This table collects the elastic constant C33 and formation energy of 16 crystals that contain silicon. Each value was calculated in UPET with PET-OMat-S.

```
crystal,structure,C33 (GPa),formation energy (eV/atom)
CrIr3Si4,R3,253.01,-0.479
CoPtRuSi6,P3m1,198.44,-0.402
TiNbSi,P-62m,224.46,-0.692
TiNiRuSi2,I-4m2,305.82,-0.570
Cr6GaSi,R-3m,301.29,-0.059
Hf3Co3SiGe2,P-62m,277.78,-0.687
Nb3Co3SiGe2,P-62m,261.35,-0.473
TaSi2SnC2,P3m1,408.28,0.181
Si7Sn3,R3m,134.52,0.153
Si2Sn,I4_1/amd,100.31,0.146
InFe6Si,R-3m,260.34,-0.033
Ti2RuSi2,P4/mbm,194.73,-0.798
ScMn6Si3Sn3,P-6m2,203.98,-0.204
Si5Sn3C4,P3m1,112.70,0.526
TaSiC2,P-4m2,311.69,0.150
Hf3Co3Si2Ge,P-6,276.69,-0.738
```

The values in the table reveal no clear connection between elastic constant C33 and formation energy. The formation energy of TiNiRuSi2 is −0.570 eV/atom and that of TaSiC2 is 0.150 eV/atom, a clear difference, even though their elastic constant C33 is nearly equal at 305.82 GPa and 311.69 GPa.